Volume per atom, density and density of states near the Fermi level of crystals that contain silicon

We calculated the volume per atom, density and density of states near the Fermi level of 8 crystals that contain silicon with optB86b-vdW, using VASP 6.6.1. The results are given in the table. The mean atomic mass is not a calculated result. It follows from the formula.

| crystal | structure | mean atomic mass (u) | volume per atom (Å³) | density (g/cm³) | DOS within 0.2 eV of the Fermi level (states/eV per atom) |
|---|---|---|---|---|---|
| WSi2 | I4/mmm | 80.0 | 13.60 | 9.77 | 0.085 |
| Ni2IrSi6 | Immm | 53.1 | 13.99 | 6.31 | 0.166 |
| Pd3IrSi4 | Pm | 78.0 | 14.76 | 8.78 | 0.236 |
| Ni3IrSi4 | Pm | 60.1 | 12.77 | 7.81 | 0.272 |
| Ni2SiGe | P2_1/m | 54.5 | 12.87 | 7.04 | 0.281 |
| NiSi | CsCl type | 43.4 | 11.30 | 6.38 | 0.313 |
| Al7Si | P4/mmm | 27.1 | 16.19 | 2.78 | 0.374 |
| Zr2Si | P-62m | 70.2 | 19.59 | 5.95 | 0.792 |

Where the density is higher, the density of states near the Fermi level is usually lower. Compare Ni3IrSi4 and Ni2IrSi6. The density is 7.81 g/cm³ for Ni3IrSi4 and 6.31 g/cm³ for Ni2IrSi6. The density of states near the Fermi level of Ni3IrSi4, 0.272 states/eV per atom, is nevertheless higher than that of Ni2IrSi6, 0.166 states/eV per atom. Of all entries, Zr2Si has the highest density of states near the Fermi level (0.792 states/eV per atom). WSi2 has the lowest (0.085 states/eV per atom).